# Crystals that contain tellurium: minimum direct gaps

The table listed the minimum direct gaps of 17 crystals that contain tellurium, calculated with LDA in GPAW. The geometries used here came from an earlier relaxation with PBE. Mean atomic masses were taken from the composition given by each formula and were not part of the calculated results. Some of these crystals exist only on paper, and calculations of this kind did not show whether all of them can be made.

| crystal | minimum direct gap (eV) | mean atomic mass (u) |
|---|---|---|
| KLaMgTeO6 (F-43m) | 2.07 | 42.6 |
| Si2TeS3 (C2) | 2.08 | 46.7 |
| Na2Te (antifluorite) | 1.84 | 57.9 |
| YTeF (P4/nmm) | 0.74 | 78.5 |
| Zn3CdTeSe3 (Pmm2) | 0.47 | 84.1 |
| MgZnTe2 (Pmn2_1) | 1.37 | 86.2 |
| YBiTeO2 (I4mm) | 1.24 | 91.5 |
| MgBeCd2Te4 (Cm) | 1.07 | 96.1 |
| ZnTe (wurtzite) | 0.92 | 96.5 |
| MgCdTe2 (R3m) | 1.00 | 98.0 |
| Ba2TeO (R-3m) | 1.36 | 104.6 |
| BaAlGaTe4 (I222) | 1.02 | 106.3 |
| Cd4Te3Se (P-43m) | 0.26 | 113.9 |
| Pb5TeS4 (C2/m) | 0.43 | 129.2 |
| Ge2Bi2Te5 (Cm) | 0.34 | 133.5 |
| CdPbTe2 (Pmn2_1) | 0.89 | 143.7 |
| Pb4Te2SeS (C2/m) | 0.51 | 149.4 |

No crystal in the table exceeded Si2TeS3 in minimum direct gap, which came to 2.08 eV, and none fell below Cd4Te3Se, at 0.26 eV. The crystals with the higher mean atomic mass generally had the smaller minimum direct gap. Not every crystal followed this tendency. Ba2TeO, with a mean atomic mass of 104.6 u, had a higher mean atomic mass than YTeF (78.5 u), yet its minimum direct gap of 1.36 eV was larger than the 0.74 eV of YTeF.